# Table of maximum atomic spin moment and density of states near the Fermi level for point defects in crystals that contain copper

For 6 point defects in crystals that contain copper, the maximum atomic spin moment and density of states near the Fermi level given below were calculated with PBEsol using VASP. The crystal structures were relaxed beforehand with PBE.

```
crystal	crystal structure	defect	max. spin moment of an atom (μB)	DOS within 0.4 eV of the Fermi level (states/eV per atom)
Al2CuRh	P4/mmm	25% Fe	0.0	0.369
Mn6FeCu	Pm-3	16.7% Hf	1.2	1.398
Cr2CuS4	spinel	Cu vacancy, cell of 27 atoms	2.7	0.451
LuCu5	F-43m	Fe-doped, cell of 24 atoms	2.8	0.669
FeCu2GeS4	I-42m	Fe-on-Ge antisite, cell of 32 atoms	3.1	0.529
Mn2CoCuSb2	R3m	Co vacancy, cell of 23 atoms	3.9	0.400
```

Among these crystals the density of states near the Fermi level is highest for Mn6FeCu with 16.7% Hf (1.398 states/eV per atom) and lowest for Al2CuRh with 25% Fe (0.369 states/eV per atom). No consistent connection between maximum atomic spin moment and density of states near the Fermi level appears in the table.